Using PBE+D3(BJ) as implemented in SIESTA, we computed the defect formation energy and gap between filled and empty levels of 11 point defects in crystals that contain indium. The table below summarizes these values.

```
crystal	crystal structure	defect	defect formation energy (eV)	gap between filled and empty levels (eV)
GaInS2	P6_3mc	In vacancy, +1.5% biaxial strain in the (0001) plane, cell of 31 atoms	3.31	0.0
Ga2In2Se3S	P3m1	Se vacancy (site 3 of 3), cell of 31 atoms	3.03	0.2
Ga3InTe2Se2	P3m1	Te vacancy (next to 3 Ga), cell of 31 atoms	2.37	0.0
GaInAsP	R3m	Ga vacancy, cell of 27 atoms	2.33	0.0
In3SbP2	P3m1	P-on-In antisite (next to 4 P), cell of 24 atoms	2.02	0.0
GaInTe2	P-6m2	Ga-on-Te antisite (next to 3 In), cell of 32 atoms	1.94	0.0
InSbTe2Se	R3m	Te vacancy (site 2 of 4), cell of 29 atoms	1.68	0.0
Ga2In2TeSe3	P3m1	In vacancy (next to 1 Ga and 3 Te), cell of 31 atoms	1.05	0.0
GaIn3Te2Se2	P3m1	Te-on-Se antisite (site 2 of 2), cell of 32 atoms	0.51	0.1
In2SeS	P3m1	S-on-Se antisite (site 2 of 2), cell of 32 atoms	-0.29	0.5
AlIn2Sb3	P3m1	F interstitial, cell of 25 atoms	-3.24	0.0
```

The highest defect formation energy in the table belongs to the In vacancy in GaInS2 (3.31 eV), and the lowest belongs to the F interstitial in AlIn2Sb3 (-3.24 eV). The gap between filled and empty levels does not follow the defect formation energy in any evident way across this set. The mean defect formation energy is 2.08 eV among the 7 crystals that contain gallium and 0.04 eV among the rest. Energies of the neutral defects are given relative to the pure elements, with which atoms are exchanged.